### Crystals that contain zinc: band gaps

We calculated the band gaps of 12 crystals that contain zinc with HSE06, using VASP. The results are listed below. All structures had been relaxed beforehand with PBE. Unlike the other columns, the mean atomic mass is fixed by the formula alone.

| crystal | structure | band gap (eV) | mean atomic mass (u) |
|---|---|---|---|
| LiZnP | half-Heusler | 1.9 | 34 |
| K4ZnP2 | R-3m | 1.6 | 41 |
| MgZn2CdO4 | Amm2 | 2.2 | 41 |
| Li2Zn2AsP | P-4m2 | 1.6 | 42 |
| Li4Zn4As3P | P-43m | 1.6 | 45 |
| Zn3AsP | Cmme | 0.0 | 60 |
| ZnAl2P2I2 | Fmm2 | 2.0 | 62 |
| MgZn2Te2Se | P3m1 | 1.5 | 82 |
| Zn2TeSe | P3m1 | 1.4 | 84 |
| ZnCuTe2 | Pmc2_1 | 0.0 | 96 |
| ZnSnTeSe | R3m | 0.6 | 98 |
| ZnHgTeS | P3m1 | 0.5 | 106 |

The mean band gap is 0.8 eV among the 5 crystals that contain tellurium and 1.6 eV among the rest. There is a tendency for the mean atomic mass to be lower when the band gap is larger. ZnAl2P2I2 and K4ZnP2 run counter to this tendency. The band gap of ZnAl2P2I2 (2.0 eV) exceeds that of K4ZnP2 (1.6 eV), whereas the mean atomic mass of ZnAl2P2I2 (62 u) is higher than that of K4ZnP2 (41 u). Also compare Zn2TeSe with Zn3AsP. Although the band gap of Zn2TeSe is larger (1.4 eV versus 0.0 eV), its mean atomic mass is higher (84 u versus 60 u).

Whether all of these crystals can be made is not shown by such calculations. Some exist only on paper.